### On the density and volume per atom of crystals that contain phosphorus

The density and volume per atom of 17 crystals that contain phosphorus were calculated with PET-MAD-S 1.6 by means of UPET 0.3.1. The values are reported in the table below. The mean atomic mass is included for comparison. It is obtained from the formula rather than from the calculations.

```
crystal             density (g/cm³)  volume per atom (Å³)  mean atomic mass (u)
Al4SbP3 (P-43m)                 3.0                 22.59                 40.33
MgP2O6 (C2/m)                   3.0                 11.25                 20.25
Al5BP2N4 (P3m1)                 3.0                 12.09                 21.97
B3PN2 (I-4m2)                   3.3                  7.60                 15.24
Al5As4P (R3m)                   3.4                 22.43                 46.56
Al2Ga2P3N (Cm)                  3.6                 17.52                 37.54
AlGa3P4 (P3m1)                  3.7                 20.33                 45.01
AlGaIn2P4 (Pmm2)                4.1                 22.92                 56.28
Ga7AsP6 (Cm)                    4.3                 20.56                 53.49
P3Se2S (P-3m1)                  4.3                 18.01                 47.15
AlGa2Sb2P (P3m1)                4.7                 26.15                 73.49
AlGa3PN3 (Cm)                   4.9                 13.14                 38.64
Ga2In3As2P3 (Imm2)              4.9                 24.43                 72.67
SrCd2P2 (P-3m1)                 5.2                 23.98                 74.88
Ca3Ag3AsP2 (P-62m)              5.3                 20.39                 64.52
BiPO4 (Cmcm)                    6.3                 13.43                 50.66
ScTaP2 (P-3m1)                  6.8                 17.50                 71.96
```

The volume per atom and the mean atomic mass are broadly related in the same sense, a larger volume per atom usually going with a higher mean atomic mass. An exception is provided by Al4SbP3 and ScTaP2. The volume per atom is larger for Al4SbP3, at 22.59 Å³ compared with 17.50 Å³, yet the mean atomic mass of Al4SbP3 is lower, at 40.33 u compared with 71.96 u. The crystals Al2Ga2P3N and ScTaP2 have nearly the same volume per atom (17.52 Å³ and 17.50 Å³), yet their mean atomic masses differ clearly (37.54 u and 71.96 u).